The table below lists the elastic constant C12, formation energy, Poisson's ratio and elastic constant C33 of 15 crystals of three elements, all calculated with PET-MAD-S 1.6 in UPET 0.3.1.

| crystal | structure | C12 (GPa) | formation energy (eV/atom) | Poisson's ratio | C33 (GPa) |
|---|---|---|---|---|---|
| LiAl2Cu | P-3m1 | -3.4 | -0.01 | 0.18 | 73.33 |
| Li2ClF | P4/mmm | 12.4 | -2.45 | 0.22 | 88.87 |
| Mg2PBr | P3m1 | 29.5 | -1.16 | 0.31 | 104.35 |
| Al2SbAs | R3m | 35.7 | -0.40 | 0.27 | 118.22 |
| MgHgS2 | P-4m2 | 36.8 | -0.94 | 0.37 | 63.81 |
| Sc5GeTe4 | I4/m | 37.6 | -1.30 | 0.27 | 154.91 |
| LuGaIn2 | P4/mmm | 40.8 | -0.43 | 0.27 | 94.92 |
| TiVSi2 | R-3m | 67.1 | -0.26 | 0.29 | 175.37 |
| Ti2SiC | R-3m | 74.8 | -0.83 | 0.21 | 308.29 |
| Zr2TiN | P6_3/mmc | 75.3 | -0.92 | 0.26 | 216.96 |
| Ti2RuMo | P4/mmm | 109.8 | -0.47 | 0.33 | 311.17 |
| Ti3Zn2W | P4/mmm | 124.5 | -0.17 | 0.34 | 154.27 |
| CuAsN2 | I-42d | 134.6 | 0.37 | 0.30 | 242.58 |
| Ta4MoC5 | R-3m | 150.4 | -0.57 | 0.27 | 383.53 |
| Hf2Ta3C5 | I4/mmm | 209.2 | -0.89 | 0.24 | 581.73 |

No crystal in the table exceeds Hf2Ta3C5 in elastic constant C12 (209.2 GPa), and none falls below LiAl2Cu (-3.4 GPa). Compare the elastic constant C12 with the elastic constant C33: where one is higher, the other is usually higher too. The tendency does not hold for Ti3Zn2W and Ti2SiC. The elastic constant C12 of Ti3Zn2W is higher, 124.5 GPa against 74.8 GPa, but its elastic constant C33, 154.27 GPa, is lower than that of Ti2SiC, 308.29 GPa. Among the crystals that contain carbon, 3 in number, the elastic constant C12 averages 144.8 GPa. The other crystals average 58.4 GPa.